The density, formation energy and transverse speed of sound below were calculated for 9 crystals of two elements with r2SCAN+rVV10, using VASP 6.6.1. Mean atomic masses are fixed by the formulas and need no calculation.

| crystal | structure | density (g/cm³) | formation energy (eV/atom) | transverse speed of sound (km/s) | mean atomic mass (u) |
|---|---|---|---|---|---|
| SiGe | zinc blende | 3.953 | 0.02 | 4.021 | 50.36 |
| CdS | zinc blende | 4.772 | -0.81 | 1.824 | 72.23 |
| ZrC | rock salt | 6.581 | -1.08 | 5.154 | 51.62 |
| AlCo | CsCl type | 6.390 | -0.57 | 4.622 | 42.96 |
| FeCo | CsCl type | 8.427 | -0.23 | 3.702 | 57.39 |
| InSb | wurtzite | 5.650 | -0.19 | 1.966 | 118.29 |
| CO | rock salt | 3.024 | 2.35 | 6.564 | 14.00 |
| Al2Ru | I4/mmm | 6.281 | -0.75 | 4.712 | 51.68 |
| TlI | CsCl type | 7.448 | -0.91 | 1.177 | 165.64 |

Transverse speed of sound ranges from 1.177 km/s for TlI to 6.564 km/s for CO. By and large, the crystals with the higher mean atomic mass are those with the lower transverse speed of sound. Compare ZrC with AlCo. With 51.62 u, ZrC has the higher mean atomic mass (against 42.96 u), yet its transverse speed of sound of 5.154 km/s is higher than the 4.622 km/s of AlCo. Al2Ru and SiGe are another exception. Al2Ru has the higher mean atomic mass (51.68 u against 50.36 u), yet its transverse speed of sound is higher than that of SiGe (4.712 km/s against 4.021 km/s).